### Data on density and volume per atom for crystals of space group P-4m2

The table below holds the density and volume per atom of 15 crystals of space group P-4m2, obtained from BEEF-vdW calculations performed in VASP 6.6.1. Mean atomic masses follow from the composition and are not outputs of the calculations.

| crystal | density (g/cm³) | volume per atom (Å³) | mean atomic mass (u) |
|---|---|---|---|
| TaPt2W5 | 19.0 | 16.3 | 186.29 |
| Ta5Pt2W | 17.7 | 17.3 | 184.84 |
| Pt2WMo5 | 13.8 | 15.9 | 131.72 |
| NbPt2Mo5 | 12.4 | 16.1 | 120.35 |
| TiPt2Mo5 | 12.0 | 15.9 | 114.72 |
| AlGaIn2Sb4 | 5.0 | 33.9 | 101.67 |
| Ti2PdPtGe2 | 8.4 | 18.0 | 90.42 |
| TaSiGe2 | 6.1 | 24.2 | 88.57 |
| InCuSe2 | 5.3 | 26.1 | 84.08 |
| GaInAs2 | 5.1 | 27.1 | 83.60 |
| TlCuS2 | 5.8 | 23.7 | 83.01 |
| AlGaIn2As4 | 4.8 | 27.0 | 78.25 |
| AlGaIn2P4 | 4.0 | 23.6 | 56.28 |
| ZrSnO4 | 6.3 | 12.0 | 45.66 |
| ZnGaN2 | 5.5 | 12.2 | 40.78 |

In most cases, the density is higher where the mean atomic mass is higher. AlGaIn2Sb4 departs from this trend: its mean atomic mass of 101.67 u exceeds the 45.66 u of ZrSnO4, yet its density of 5.0 g/cm³ is lower than the 6.3 g/cm³ of ZrSnO4. Density is mean atomic mass divided by volume per atom. For AlGaIn2Sb4, the volume per atom of 33.9 Å³, against 12.0 Å³ for ZrSnO4, more than offsets its heavier atoms, making it the less dense crystal.